In this table you will find 16 crystals that contain sulfur. I computed their band gaps with RPBE, running PySCF. For the structures I relied on a prior relaxation with PBEsol, a separate method from the one behind these numbers. The column with the mean atomic mass needs no calculation, since the formula already fixes it.

```
crystal               band gap (eV)  mean atomic mass (u)
Cd3SeS2 (P-3m1)                 0.0                    80
WS3 (P4/nmm)                    0.0                    70
HfWS4 (Imma)                    0.0                    82
Pb3SeS2 (P-3m1)                 0.4                   127
Ag4SiGePb2S8 (C2)               0.0                    75
ZnHgSnS4 (I-4)                  1.4                    73
GeS (R3m)                       0.3                    52
CaS (rock salt)                 2.8                    36
EuS (rock salt)                 0.0                    92
BaCa2S3 (P-3m1)                 2.2                    52
AlAgS2 (I-42d)                  2.1                    50
HfW2SnS8 (C2/m)                 0.0                    77
AlAgSeS (I2_12_12_1)            1.7                    61
ZrS2 (P4_2/nmc)                 0.8                    52
BaSr2S3 (P-3m1)                 2.5                    68
GaInS3 (R32)                    0.5                    56
```

On the whole, crystals with a larger band gap have a lower mean atomic mass, though the rule is not strict. Compare Pb3SeS2 and WS3. The band gap is 0.4 eV for Pb3SeS2 and 0.0 eV for WS3, the mean atomic mass 127 u and 70 u. Here the crystal with the larger band gap has the higher mean atomic mass, contrary to the trend. The 3 crystals that contain tungsten have a mean band gap of 0.0 eV, the others one of 1.1 eV.